Crystals of three elements: Fermi velocity and density of states near the Fermi level

The table covers 11 crystals of three elements. Their Fermi velocity and density of states near the Fermi level were obtained from calculations with LDA in Elk. Before these calculations, all structures were relaxed with PBEsol. The column for mean atomic mass is derived from the formula alone.

```
crystal            mean Fermi velocity (×10⁵ m/s)  DOS within 0.2 eV of the Fermi level (states/eV per atom)  mean atomic mass (u)
HfInAu2 (Heusler)                           7.895                                                       0.32                 171.8
ZnCdPt2 (P4/mmm)                           10.602                                                       0.23                 142.0
MgAlIr2 (Heusler)                           9.346                                                       0.28                 108.9
HfPtSi2 (Pmmm)                              5.646                                                       0.51                 107.4
KAg2Sb (Heusler)                            7.095                                                       0.17                  94.1
MgZnCd2 (Heusler)                          14.496                                                       0.32                  78.6
TaVN2 (P-6m2)                               3.036                                                       0.32                  65.0
Al2NiRu (Heusler)                           4.523                                                       0.40                  53.4
BeSnS2 (P-4m2)                              3.633                                                       0.26                  48.0
Ga2PN (P4/mmm)                              5.759                                                       0.40                  46.1
NbVN2 (P-6m2)                               3.243                                                       0.32                  43.0
```

Where the mean atomic mass is higher, the Fermi velocity is usually higher too. Compare HfInAu2 and MgZnCd2: mean atomic mass 171.8 u and 78.6 u, Fermi velocity 7.895 ×10⁵ m/s and 14.496 ×10⁵ m/s. Despite the higher mean atomic mass, HfInAu2 has the lower Fermi velocity. Averaged over the 3 crystals that contain nitrogen, the Fermi velocity is 4.013 ×10⁵ m/s, against 7.904 ×10⁵ m/s for the rest. In the table, TaVN2 has the lowest Fermi velocity, 3.036 ×10⁵ m/s, and MgZnCd2 the highest, 14.496 ×10⁵ m/s.